# Volume per atom, density and formation energy computed for crystals of space group I-4

What follows is a table of volume per atom, density and formation energy for 11 crystals of space group I-4, computed with MACE-MPA-0 in MACE 0.3.16. The mean atomic mass is not a result of the calculations. It follows directly from the formula.

| crystal | volume per atom (Å³) | density (g/cm³) | mean atomic mass (u) | formation energy (eV/atom) |
|---|---|---|---|---|
| Ag2GePbSe4 | 29.847 | 5.643 | 101.4 | -0.2581 |
| MgCdSi2As4 | 24.404 | 4.190 | 61.6 | -0.2183 |
| ZnGa2S4 | 21.831 | 3.619 | 47.6 | -0.7493 |
| SiPbO4 | 19.217 | 4.310 | 49.9 | -1.8146 |
| TlGe2AsN4 | 14.312 | 6.970 | 60.1 | 0.3987 |
| SrZrNbPbO6 | 14.146 | 6.749 | 57.5 | -2.7355 |
| BaSrRuSnO6 | 13.751 | 6.530 | 54.1 | -2.0692 |
| ZnAlGaO4 | 12.945 | 4.143 | 32.3 | -2.2497 |
| SrCaTaGaO6 | 12.348 | 6.379 | 47.4 | -2.9073 |
| YScNb2O8 | 12.180 | 5.086 | 37.3 | -3.1838 |
| SrCaTiPtO6 | 12.175 | 6.364 | 46.7 | -2.4721 |

As a rough guide, the crystals whose volume per atom is larger are mostly also the ones whose formation energy is higher. Compare Ag2GePbSe4 with TlGe2AsN4: the volume per atom is 29.847 Å³ for Ag2GePbSe4 and 14.312 Å³ for TlGe2AsN4, so Ag2GePbSe4 has the larger volume per atom. Even so, its formation energy of -0.2581 eV/atom is lower than the 0.3987 eV/atom of TlGe2AsN4. The volume per atom is almost identical for TlGe2AsN4 and SrZrNbPbO6, at 14.312 Å³ and 14.146 Å³. Their formation energy is not: 0.3987 eV/atom for TlGe2AsN4 and -2.7355 eV/atom for SrZrNbPbO6.